### A computational survey of net spin moment per atom and lattice parameter a in crystals with the Heusler structure that contain cobalt

Using VASP at the PBE level, I obtained the net spin moment per atom and lattice parameter a for 11 crystals with the Heusler structure that contain cobalt, as tabulated below.

```
crystal,net moment per atom (μB),a (Å)
GaFe2Co,1.5,5.765
MnCo2Sb,1.5,6.017
CrCo2Si,1.0,5.632
VCo2Pb,0.8,6.125
VCo2Sn,0.7,6.018
VCo2Ge,0.7,5.770
VCo2Si,0.7,5.671
CoAg2Sb,0.3,6.611
AlCoAg2,0.3,6.237
ScHfCo2,0.3,6.287
Ta2CoW,0.3,6.336
```

CoAg2Sb shows the largest lattice parameter a in the table, 6.611 Å, while CrCo2Si shows the smallest, 5.632 Å. Across the table, the lattice parameter a and the net spin moment per atom broadly move in opposite directions. An exception is found for MnCo2Sb and VCo2Si: the lattice parameter a of MnCo2Sb is larger (6.017 Å against 5.671 Å), yet its net spin moment per atom is larger (1.5 μB against 0.7 μB). The lattice parameter a increases monotonically in the series VCo2Si 5.671 Å, VCo2Ge 5.770 Å, VCo2Sn 6.018 Å, VCo2Pb 6.125 Å.